## Change in volume per atom and distance to the site's neighbours for a set of point defects in crystals that contain oxygen

Listed below are 10 point defects in crystals that contain oxygen, each with its change in volume per atom and distance to the site's neighbours, all calculated with PBEsol as implemented in VASP.

| crystal | crystal structure | defect | change in volume (%) | mean distance to neighbours (Å) |
|---|---|---|---|---|
| Mg3ZnO4 | Cmmm | 16.7% Sb, −1% biaxial strain in the (001) plane | 9.59 | 2.3185 |
| LiCoO2 | R-3m | Ca-doped, cell of 28 atoms | 5.82 | 2.2067 |
| Zn2Al3GaO8 | R-3m | F-doped, cell of 28 atoms | 2.79 | 2.1259 |
| SrTiO3 | cubic perovskite | Gd-doped, cell of 40 atoms | 4.27 | 2.1005 |
| Ni2SiO4 | spinel | Sb-doped, cell of 28 atoms | 5.40 | 1.9971 |
| Ta3SbO10 | Pmm2 | 10% F | 4.80 | 1.9605 |
| BaAl2Si2O8 | P-3 | Sn-doped, cell of 39 atoms | 2.87 | 1.9304 |
| ZnO | wurtzite | 5.56% N | −0.12 | 1.9272 |
| BaGaBH2O3 | P6_3/m | 25% Ge | 3.90 | 1.7763 |
| WMoO6 | P4mm | H-doped, cell of 32 atoms | −1.00 | 1.7385 |

Crystals with a larger distance to the site's neighbours tend, on the whole, to have a larger change in volume per atom as well. F-doped Zn2Al3GaO8 departs from this trend. Its distance to the site's neighbours is larger than that of Ta3SbO10 with 10% F (2.1259 Å against 1.9605 Å), yet its change in volume per atom is smaller (2.79 % against 4.80 %). At the extremes of the table are Mg3ZnO4 with 16.7% Sb, whose distance to the site's neighbours of 2.3185 Å is the largest distance to the site's neighbours listed, and H-doped WMoO6, whose distance to the site's neighbours of 1.7385 Å is the smallest distance to the site's neighbours. The mean distance to the site's neighbours is 2.1239 Å among the 3 crystals that contain zinc and 1.9586 Å among those that do not.